# Computed mean nearest-neighbour distance and density across crystals that contain tungsten

For 9 crystals that contain tungsten, we calculated the mean nearest-neighbour distance and density with PET-OMat-S as implemented in UPET 0.3.1. Unlike the other columns, the mean atomic mass was not calculated but taken from the formula.

```
crystal,mean nearest-neighbour distance (Å),mean atomic mass (u),density (g/cm³)
TaW14Mo (I-42m),2.6100,178,17.9
Ta4Co2WMo (P4/mmm),2.7349,140,14.8
WMo3 (Immm),2.7416,118,12.3
TiW (R3),2.5988,116,11.7
HfWC2 (P-6m2),2.1454,97,12.1
BaWMoO6 (P312),2.0575,57,5.8
NbW2O8 (Amm2),1.9563,54,7.2
W3MoO12 (Cmmm),1.9200,52,6.1
HfCo2WO8 (Amm2),1.8411,51,6.2
```

The largest mean nearest-neighbour distance in the table belongs to WMo3, at 2.7416 Å, and the smallest mean nearest-neighbour distance to HfCo2WO8, at 1.8411 Å. There is a tendency for the mean nearest-neighbour distance to be larger where the mean atomic mass is higher. The tendency does not hold for TaW14Mo and WMo3. Although TaW14Mo has a higher mean atomic mass, 178 u compared with 118 u, its mean nearest-neighbour distance of 2.6100 Å is smaller than the 2.7416 Å of WMo3.